Table of distance to the site's neighbours and change in volume per atom for point defects in crystals that contain manganese

The table below lists the distance to the site's neighbours and change in volume per atom of 20 point defects in crystals that contain manganese, all calculated with MACE-MPA-0 in MACE 0.3.16.

| crystal | crystal structure | defect | mean distance to neighbours (Å) | change in volume (%) |
|---|---|---|---|---|
| MnAl6 | Cmcm | Ti-doped, cell of 28 atoms | 2.65 | 3.53 |
| Li3LaMn2 | P6/mmm | Lu-doped, cell of 36 atoms | 2.97 | −1.23 |
| MnIn2O4 | spinel | Br-doped, cell of 28 atoms | 2.67 | 3.02 |
| TaMnFe4 | P6_3mc | 25% Hf | 2.84 | 1.44 |
| MnBi2Se4 | C2/m | Sb-doped, cell of 28 atoms | 3.13 | 0.03 |
| MnCoP | Pnma | 12.5% S | 2.38 | 0.24 |
| MnGa4 | Im-3m | Mg-doped, cell of 30 atoms | 2.58 | 4.05 |
| MnIn2FeO6 | P-6m2 | 25% Sn | 2.17 | 0.12 |
| Mn3Ga | Fm-3m | Fe-doped, cell of 32 atoms | 2.54 | 0.22 |
| MnAlGe | P4/nmm | 12.5% Sn | 2.74 | 2.45 |
| Mn3Co3Sn2 | Amm2 | 16.7% Ti | 2.75 | 1.79 |
| MnFeNi6 | Fm-3m | Ti-doped, cell of 32 atoms | 2.53 | 0.72 |
| MnS | R-3m | P-doped, cell of 28 atoms | 2.48 | −1.14 |
| Mn2Co21B6 | Fm-3m | Pd-doped, cell of 29 atoms | 2.55 | 1.81 |
| NaMnSb | P4/nmm | Fe-doped, cell of 24 atoms | 2.70 | −1.39 |
| Li2MgMn3O8 | R-3m | Fe-doped, cell of 28 atoms | 1.99 | 0.27 |
| MnRu2Sb | Heusler | Co-doped, cell of 32 atoms | 2.68 | −0.58 |
| MnFe | CsCl type | 25% Ni | 2.45 | 1.86 |
| MnZn | CsCl type | Cd-doped, cell of 32 atoms | 2.71 | 1.96 |
| MnAl2O4 | spinel | Pb-doped, cell of 28 atoms | 2.32 | 6.03 |

Pb-doped MnAl2O4 has the largest change in volume per atom in the table, at 6.03 %, and Fe-doped NaMnSb the smallest, at −1.39 %. In this table, change in volume per atom and distance to the site's neighbours show no clear connection. Among the 3 crystals that contain aluminium, the mean change in volume per atom is 4.00 %. The remaining crystals average 0.78 %.